# Computed net spin moment per atom and mean nearest-neighbour distance of selected films with (001) faces that contain iron

This file covers 18 films with (001) faces that contain iron. Their net spin moment per atom and mean nearest-neighbour distance are results of calculations with PBE in VASP 6.6.1, not measured values.

```
crystal        crystal structure                     film  net moment per atom (μB)  mean nearest-neighbour distance (Å)
LiFeO2(001)             I4_1/amd                    6.3 Å                       1.0                               2.0210
FeCoNiO3(001)                  –  13 Å, Co at the surface                       1.5                               2.0788
Sr2FeO4(001)              I4/mmm                   12.4 Å                       0.5                               2.1047
CeFeNiSi(001)               Cmcm                    4.0 Å                       0.0                               2.2502
FeCo2Se4(001)               C2/m                   10.7 Å                       0.1                               2.2704
Fe3Co2(001)                    –   7 Å, Co at the surface                       2.3                               2.4088
Fe2Co3(001)               I4/mmm                   14.2 Å                       2.1                               2.4136
Fe4Ni(001)                I4/mmm                   14.2 Å                       2.3                               2.4429
Fe(001)                      bcc                   14.2 Å                       2.4                               2.4461
Fe4Co(001)                I4/mmm                   14.3 Å                       2.5                               2.4497
Fe2CoRh(001)                Cmcm                    8.3 Å                       2.2                               2.4550
Fe3Cu2(001)                    –   9 Å, Cu at the surface                       1.5                               2.4602
Fe2CoNi2(001)                  –  13 Å, Co at the surface                       1.7                               2.4639
Fe2Ni(001)                I4/mmm                   11.1 Å                       2.0                               2.4888
Mn2Fe2Ni(001)                  –   7 Å, Mn at the surface                       2.8                               2.5115
In3Fe2(001)                    –  12 Å, Fe at the surface                       0.9                               2.5766
Fe2NiPt3(001)               P2/m                    6.6 Å                       1.4                               2.6298
Fe2Ag3(001)                    –  10 Å, Fe at the surface                       1.2                               2.7749
```

Values of the mean nearest-neighbour distance lie between 2.0210 Å, for LiFeO2(001), and 2.7749 Å, for Fe2Ag3(001). No systematic connection between the net spin moment per atom and the mean nearest-neighbour distance is apparent in these data.